Crystals of space group R3m, calculated minimum direct gaps

The following values of minimum direct gaps were calculated for 10 crystals of space group R3m with rSCAN, using GPAW. The geometries used here had been relaxed with PBEsol. The mean atomic mass is not a calculated result but follows from the formula.

| crystal | minimum direct gap (eV) | mean atomic mass (u) |
|---|---|---|
| KS3Cl | 1.766 | 34.15 |
| GaAlN2 | 3.361 | 31.18 |
| MgZnO2 | 2.209 | 30.42 |
| CsGeBr3 | 0.649 | 89.05 |
| AlGaAsP | 1.803 | 50.65 |
| AlGaSbAs | 0.851 | 73.35 |
| AlBSbAs | 1.444 | 58.62 |
| InGaZnO4 | 1.729 | 44.85 |
| GaInAsP | 0.301 | 72.61 |
| SrHfO3 | 4.739 | 62.82 |

The minimum direct gap ranges from 0.301 eV for GaInAsP to 4.739 eV for SrHfO3. As a rule, though with exceptions, the crystals with a larger minimum direct gap have a lower mean atomic mass. SrHfO3 and KS3Cl run against this tendency: SrHfO3 has the larger minimum direct gap (4.739 eV against 1.766 eV), yet its mean atomic mass is higher (62.82 u against 34.15 u). The mean minimum direct gap is 2.892 eV among the 3 crystals that contain oxygen and 1.454 eV among the others.